**Table: density of states near the Fermi level, net spin moment per atom and work function of films with (11-20) faces**

The following 6 films with (11-20) faces were calculated with r2SCAN in VASP. The table gives their density of states near the Fermi level, net spin moment per atom and work function. The crystal structures were relaxed with PBEsol before these calculations.

| crystal | crystal structure | film | DOS within 0.2 eV of the Fermi level (states/eV per atom) | net moment per atom (μB) | work function (eV) |
|---|---|---|---|---|---|
| CrCuSe2(11-20) | R3m | 5.5 Å | 0.362 | 0.750 | 5.2 |
| MnSb(11-20) | NiAs type | 4.0 Å | 0.490 | 1.689 | 4.6 |
| CoRh(11-20) | WC type | 7.9 Å | 0.900 | 1.489 | 4.4 |
| CaMn2P2(11-20) | P-3m1 | 3.7 Å | 0.539 | 1.401 | 3.4 |
| FeNi(11-20) | WC type | 6.2 Å | 0.666 | 1.864 | 4.2 |
| MnAlPt(11-20) | P6_3/mmc | 8.6 Å | 0.455 | 1.355 | 4.8 |

Ranked by density of states near the Fermi level, the crystals largely fall in the reverse order in work function, but the match is not exact. One exception is CoRh(11-20) compared with CaMn2P2(11-20). Its density of states near the Fermi level of 0.900 states/eV per atom exceeds the 0.539 states/eV per atom of CaMn2P2(11-20), while its work function of 4.4 eV is larger than the 3.4 eV of CaMn2P2(11-20). Across the table, CoRh(11-20) is at the top end of the density of states near the Fermi level range with 0.900 states/eV per atom, and CrCuSe2(11-20) is at the bottom end with 0.362 states/eV per atom.